# Crystals of space group Pm-3m that contain chlorine: shear modulus, bulk modulus and lattice parameter a

The values in the table are computed ones: the shear modulus, bulk modulus and lattice parameter a of 6 crystals of space group Pm-3m that contain chlorine, from PET-OMat-S runs in UPET.

```
crystal   shear modulus (GPa)  bulk modulus (GPa)   a (Å)
Sr3PCl3                 22.12                34.1  6.0537
Na3LiCl4                15.07                23.2  5.5895
NaLi3Cl4                18.67                29.7  5.3182
Mg3PCl3                 35.85                54.2  5.2405
Mg3NCl3                 50.67                69.2  4.9295
Ni3NCl3                 40.25                97.6  4.5904
```

The largest lattice parameter a belongs to Sr3PCl3 (6.0537 Å), the smallest lattice parameter a to Ni3NCl3 (4.5904 Å). The lattice parameter a and the bulk modulus broadly run against each other here. Where the lattice parameter a is larger, the bulk modulus is mostly lower. Compare Sr3PCl3 with Na3LiCl4. Although Sr3PCl3 has a larger lattice parameter a (6.0537 Å versus 5.5895 Å), its bulk modulus is higher (34.1 GPa versus 23.2 GPa).